The shear modulus and mean nearest-neighbour distance given here for 16 crystals of space group C222 that contain silicon are calculated values, obtained with SevenNet-l3i5 in SevenNet. The mean atomic mass listed in the table is obtained from the formula alone.

```
crystal      mean atomic mass (u)  shear modulus (GPa)  mean nearest-neighbour distance (Å)
Hf2SiGeO8                    48.8                62.47                                1.877
Hf2CoNi3Si4                  70.4                53.96                                2.376
Zr2CoNi3Si4                  53.0                57.40                                2.384
NbSi4Ge6Sn                   63.3                19.59                                2.455
HfSi4Ge6Sn                   70.4                22.83                                2.456
Ti2TaVSi8                    46.0                68.19                                2.520
ZrV3Si8                      39.1                68.26                                2.527
Ti3NbSi8                     38.4                65.23                                2.548
Ti3Si4Ge2                    44.6                62.10                                2.550
ZrMo3Si8                     50.3                70.24                                2.554
HfTi3Si8                     45.6                64.00                                2.565
TiTa2Si4Ge2                  74.2                73.73                                2.571
Ta2NbSi6                     69.3                82.50                                2.584
Ta3Si2Ge4                    98.8                76.70                                2.620
ZrHf2TaSi8                   71.2                74.30                                2.631
ZrHf3Si8                     70.9                64.72                                2.666
```

The highest shear modulus in the table is found for Ta2NbSi6 (82.50 GPa), the lowest for NbSi4Ge6Sn (19.59 GPa). A general tendency is observed for the mean nearest-neighbour distance and the shear modulus to rise together.

One departure is seen for HfSi4Ge6Sn, whose mean nearest-neighbour distance of 2.456 Å is larger than the 1.877 Å of Hf2SiGeO8, while its shear modulus of 22.83 GPa is lower than the 62.47 GPa of Hf2SiGeO8. A similar exception is presented by HfTi3Si8 in comparison with ZrV3Si8. Although a larger mean nearest-neighbour distance is computed for HfTi3Si8 (2.565 Å, against 2.527 Å for ZrV3Si8), a shear modulus of 64.00 GPa is obtained, which is lower than the value of 68.26 GPa for ZrV3Si8. The 5 crystals that contain tantalum have a mean shear modulus of 75.08 GPa, against 55.53 GPa for the remaining ones.